The density and volume per atom given here for 17 crystals of space group I4/mmm that contain nitrogen are calculated values (r2SCAN, VASP). The mean atomic mass is not a calculated result but follows directly from the chemical formula.

| crystal | density (g/cm³) | volume per atom (Å³) | mean atomic mass (u) |
|---|---|---|---|
| CaN2 | 2.959 | 12.74 | 22.7 |
| CsN2 | 3.456 | 25.78 | 53.6 |
| Ba2CaN2 | 4.396 | 25.89 | 68.6 |
| YSc2N3 | 4.837 | 12.64 | 36.8 |
| Y2Sc3N5 | 4.946 | 12.85 | 38.3 |
| Sc2GaN3 | 5.121 | 10.90 | 33.6 |
| Sc3InN4 | 5.383 | 11.79 | 38.2 |
| Sc3In2N5 | 6.019 | 11.99 | 43.5 |
| Y2ScInN4 | 6.067 | 13.47 | 49.2 |
| Sr2HgN2 | 6.580 | 20.38 | 80.8 |
| Zr2VN3 | 6.697 | 11.38 | 45.9 |
| Ti2Nb2CN3 | 6.740 | 10.34 | 41.9 |
| Nb4SiCN2 | 7.360 | 12.40 | 55.0 |
| Lu5YAl2N2 | 8.655 | 20.06 | 104.6 |
| HfMo3N4 | 10.346 | 10.48 | 65.3 |
| ZrHf3C2N2 | 11.643 | 12.10 | 84.8 |
| Hf3CN2 | 13.495 | 11.80 | 95.9 |

- In general, the mean atomic mass is higher where the density is higher.
- Although the density of Ti2Nb2CN3 (6.740 g/cm³) is higher than that of Ba2CaN2 (4.396 g/cm³), the mean atomic mass of Ti2Nb2CN3 (41.9 u) is lower than that of Ba2CaN2 (68.6 u).
- The volume per atom is 25.89 Å³ for Ba2CaN2 and 10.34 Å³ for Ti2Nb2CN3. This difference outweighs the higher mean atomic mass of Ba2CaN2, which is therefore the less dense of the two.
- The same deviation occurs for Sc3InN4 relative to CsN2. The higher density belongs to Sc3InN4 (5.383 g/cm³ vs. 3.456 g/cm³), but its mean atomic mass is lower (38.2 u vs. 53.6 u).
- Although the atoms of CsN2 are heavier on average than those of Sc3InN4, its density is lower. This follows from its larger volume per atom, 25.78 Å³ against 11.79 Å³.
- For the 3 crystals that contain hafnium, the mean density is 11.828 g/cm³. For the remaining crystals it is 5.658 g/cm³.